Maximum atomic spin moment and degree of spin polarisation near the Fermi level for a set of crystals of two elements

For 8 crystals of two elements, the table gives the maximum atomic spin moment and degree of spin polarisation near the Fermi level as calculated with revTPSS in VASP. Before these calculations, the structures were relaxed with r2SCAN. The column of mean atomic mass is derived from the formula and is not a result of the calculations.

| crystal | max. spin moment of an atom (μB) | mean atomic mass (u) | degree of spin polarisation (%) |
|---|---|---|---|
| VO2 (P4_2/mnm) | 1.0 | 27.65 | 99.75 |
| VO2 (I4_1/amd) | 1.1 | 27.65 | 99.81 |
| TiCo (CsCl type) | 1.1 | 53.40 | 67.63 |
| MnCo (CsCl type) | 2.9 | 56.94 | 83.14 |
| LaNi5 (P6/mmm) | 0.4 | 72.06 | 39.66 |
| LaCo5 (P6/mmm) | 1.6 | 72.26 | 81.07 |
| CoRu (CsCl type) | 1.8 | 80.00 | 2.48 |
| CoRu3 (Pmm2) | 0.7 | 90.54 | 2.25 |

- The degree of spin polarisation near the Fermi level ranges from 2.25 % for CoRu3 to 99.81 % for VO2 (I4_1/amd).
- Crystals with a higher degree of spin polarisation near the Fermi level mostly have a lower mean atomic mass.
- Compare MnCo with TiCo: the degree of spin polarisation near the Fermi level is 83.14 % and 67.63 %, so MnCo has the higher degree of spin polarisation near the Fermi level. The mean atomic mass of MnCo (56.94 u) is nevertheless higher than that of TiCo (53.40 u).